Computed band gap and ionisation energy for films with (11-20) faces

The table lists 16 films with (11-20) faces. For each crystal it gives the band gap and ionisation energy. All values were calculated with LDA in SIESTA 5.4.2. Before these calculations, the structures had been relaxed with PBE.

| crystal | crystal structure | film | band gap (eV) | ionisation energy (eV) |
|---|---|---|---|---|
| Sr2H3I(11-20) | P-3m1 | 6.4 Å | 2.54 | 3.79 |
| YAgF4(11-20) | R-3m | 6.0 Å | 2.49 | 6.94 |
| ScAlN2(11-20) | P3m1 | 10.0 Å | 2.33 | 4.40 |
| AlBN2(11-20) | R3m | 8.6 Å | 2.32 | 5.31 |
| GaAlN2(11-20) | P3m1 | 7.9 Å | 2.07 | 5.92 |
| AlInCu2Se4(11-20) | P-3m1 | 3.9 Å | 1.99 | 5.83 |
| NaS(11-20) | P6_3/mmc | 4.5 Å | 1.70 | 3.79 |
| AlGa2In2As5(11-20) | R3m | 4.2 Å | 1.65 | 5.46 |
| GaIn2As3(11-20) | P3m1 | 4.3 Å | 1.55 | 5.35 |
| InAuTe2(11-20) | P3m1 | 4.6 Å | 1.49 | 5.41 |
| InAlN2(11-20) | P3m1 | 6.7 Å | 1.16 | 5.64 |
| InAs(11-20) | wurtzite | 8.7 Å | 1.00 | 5.27 |
| Li2NbBiO6(11-20) | R-3 | 5.3 Å | 0.94 | 6.91 |
| InAlSb2(11-20) | R3m | 9.1 Å | 0.88 | 4.84 |
| SrTiNi2Sb2(11-20) | R3m | 4.3 Å | 0.38 | 3.53 |
| GaIn2Sb2As(11-20) | P3m1 | 6.7 Å | 0.36 | 4.86 |

- The highest ionisation energy belongs to YAgF4(11-20), with 6.94 eV. The lowest belongs to SrTiNi2Sb2(11-20), with 3.53 eV.
- The band gap does not follow the ionisation energy in any clear way here.
- 3 crystals contain antimony. Their mean ionisation energy is 4.41 eV. The mean for the others is 5.39 eV.
- The ionisation energy hardly differs between YAgF4(11-20) and Li2NbBiO6(11-20). It is 6.94 eV and 6.91 eV. The band gap is clearly different, at 2.49 eV and 0.94 eV.